**Crystals that contain tellurium: mean nearest-neighbour distance and band gap**

Here are mean nearest-neighbour distance and band gap for 14 crystals that contain tellurium. None of these are measured. They were calculated with r2SCAN in GPAW 26.7.0.

```
crystal         structure  mean nearest-neighbour distance (Å)  band gap (eV)
BiTe             P6_3/mmc                                 3.13           0.00
Sn3Te2Se            P-3m1                                 3.10           0.00
ZnPb3Te4             Cmmm                                 3.07           0.00
GeBiSbTe4           I-4m2                                 3.02           0.00
GeSnTe2               R3m                                 2.93           0.50
GaAgTe2            I4/mcm                                 2.81           0.00
ZrTeO        half-Heusler                                 2.75           0.88
Zn2TeSe              R-3m                                 2.73           0.00
K2HgSnTe2S2          Fmm2                                 2.70           0.19
ScCuTe2              P3m1                                 2.65           0.44
TaCu3Te4            P-43m                                 2.61           1.32
ZnCu2GeTe4           Ama2                                 2.57           0.00
Zn8Te3Se2S3            Pm                                 2.43           1.44
Be4Te3Se            P-43m                                 2.35           2.36
```

Compare mean nearest-neighbour distance and band gap. In most cases, the crystal with the larger mean nearest-neighbour distance has the smaller band gap. Compare GeSnTe2 with ZnCu2GeTe4. GeSnTe2 has the larger mean nearest-neighbour distance: 2.93 Å against 2.57 Å. Its band gap is larger, though: 0.50 eV against 0.00 eV. The largest mean nearest-neighbour distance in the table belongs to BiTe. The smallest belongs to Be4Te3Se.